# Crystals of space group P6_3/mcm: mean nearest-neighbour distance, formation energy and density

Calculated values of mean nearest-neighbour distance, formation energy and density are reported here for 9 crystals of space group P6_3/mcm. All calculations used PBE as implemented in CP2K.

```
crystal	mean nearest-neighbour distance (Å)	formation energy (eV/atom)	density (g/cm³)
Nb5N6	2.165	-1.138	7.32
Nb3W2Si3	2.597	-0.435	9.68
Ti3V2Ge3	2.565	-0.607	6.29
Nb5C6	2.218	-0.126	6.68
Ti3W2Si3	2.551	-0.577	8.10
Hf3W2Si3	2.657	-0.625	12.30
Nb5P6	2.515	-0.717	5.73
Zr3W2Si3	2.687	-0.645	8.78
Rb2CO3	1.869	-1.651	3.49
```

Zr3W2Si3 has the largest mean nearest-neighbour distance, at 2.687 Å. Rb2CO3 has the smallest, at 1.869 Å. A higher density mostly goes with a larger mean nearest-neighbour distance in this table. Compared with Ti3V2Ge3, Nb5N6 has a higher density (7.32 g/cm³ against 6.29 g/cm³) but a smaller mean nearest-neighbour distance (2.165 Å against 2.565 Å), contrary to the tendency. The series Ti3W2Si3 2.551 Å, Zr3W2Si3 2.687 Å, Hf3W2Si3 2.657 Å shows no steady trend in mean nearest-neighbour distance, although only one element changes down its group.